Table of density, volume per atom and band gap for crystals of space group P4_32_12

The values in the following table are the density, volume per atom and band gap of 10 crystals of space group P4_32_12. I obtained them from PBE calculations carried out in VASP. Unlike the other columns, the mean atomic mass comes from the formula and not from any calculation.

| crystal | mean atomic mass (u) | density (g/cm³) | volume per atom (Å³) | band gap (eV) |
|---|---|---|---|---|
| Si | 28 | 2.540 | 18.4 | 1.10 |
| SiO2 | 20 | 2.165 | 15.4 | 5.50 |
| C | 12 | 3.533 | 5.6 | 4.95 |
| TeS2 | 64 | 3.752 | 28.3 | 0.99 |
| TeSe2 | 95 | 4.848 | 32.6 | 0.53 |
| Sn | 119 | 6.215 | 31.7 | 0.00 |
| Ge | 73 | 5.613 | 21.5 | 0.28 |
| GeO2 | 35 | 3.671 | 15.8 | 3.25 |
| TeO2 | 53 | 5.613 | 15.7 | 2.80 |
| CO2 | 15 | 3.111 | 7.8 | 6.53 |

I find the highest density for Sn and the lowest for SiO2, at 6.215 g/cm³ and 2.165 g/cm³ respectively. On the whole, the density is higher where the mean atomic mass is higher. Compare Si and C. Although the mean atomic mass of Si (28 u) is higher than that of C (12 u), the density of Si (2.540 g/cm³) is lower than that of C (3.533 g/cm³). I attribute the lower density of Si entirely to volume. Its atoms take up 18.4 Å³ each, while those of C take up 5.6 Å³, so Si is less dense despite its heavier atoms.

As a rule, PBE underestimates band gaps compared with measurements.